Here we have calculated the formation energy, effective hole mass and mean nearest-neighbour distance for 7 crystals of four elements, using r2SCAN as the method and VASP as the program, and collected the results in a table.

| crystal | structure | formation energy (eV/atom) | hole mass (mₑ) | mean nearest-neighbour distance (Å) |
|---|---|---|---|---|
| In6Te2SeS12 | I4/m | -0.4857 | 1.77 | 2.5205 |
| Ag2SbPS6 | Cm | -0.1670 | 1.76 | 2.2277 |
| MgZn2CdO4 | P1 | -1.8089 | 0.78 | 1.9744 |
| CaTiPb2O6 | P4mm | -2.2090 | 0.75 | 2.0712 |
| Ba2YInSe5 | Cmc2_1 | -1.9335 | 0.57 | 2.8124 |
| TiZnGaIr | F-43m | -0.5863 | 0.49 | 2.6539 |
| CdCu2SiTe4 | Ama2 | -0.2053 | 0.20 | 2.5971 |

Reading down the column, we find that the formation energy is highest for Ag2SbPS6, at -0.1670 eV/atom, and lowest for CaTiPb2O6, at -2.2090 eV/atom. It is worth checking whether the formation energy and the effective hole mass are related, but in this table there is no clear connection between them. A calculation of this kind does not reveal whether each crystal can be made in practice, and some of the crystals here exist only on paper.